Maximum atomic spin moments for a set of crystals of space group Cc that contain oxygen

The table below gives maximum atomic spin moments for 10 crystals of space group Cc that contain oxygen, calculated with r2SCAN using VASP. The atomic positions and cell shapes were taken from a prior relaxation with PBE+U. The column with the mean atomic mass was not calculated. It is simply worked out from the chemical formula.

| crystal | mean atomic mass (u) | max. spin moment of an atom (μB) |
|---|---|---|
| BaVSi3O9 | 29.75 | 1.0 |
| Na2Ni2B2O7 | 22.84 | 1.9 |
| V2CoO5 | 30.10 | 2.6 |
| Ca2Co2O5 | 30.89 | 2.9 |
| Ca2CrCoO5 | 30.12 | 2.9 |
| Ca2InCoO5 | 37.10 | 2.9 |
| Na5TlFeO4 | 39.92 | 3.5 |
| Cs2KFe2O4 | 53.40 | 3.9 |
| Fe2Bi3O7 | 70.89 | 4.0 |
| Li2Fe3SbO8 | 30.80 | 4.1 |

Of the crystals listed, Li2Fe3SbO8 has the largest maximum atomic spin moment (4.1 μB) and BaVSi3O9 the smallest (1.0 μB). As a rule, the mean atomic mass is higher where the maximum atomic spin moment is larger. This is a tendency, not a strict law. Li2Fe3SbO8 and Na5TlFeO4 go against this tendency. Li2Fe3SbO8 has the larger maximum atomic spin moment of the two (4.1 μB against 3.5 μB), yet its mean atomic mass (30.80 u) is lower than that of Na5TlFeO4 (39.92 u).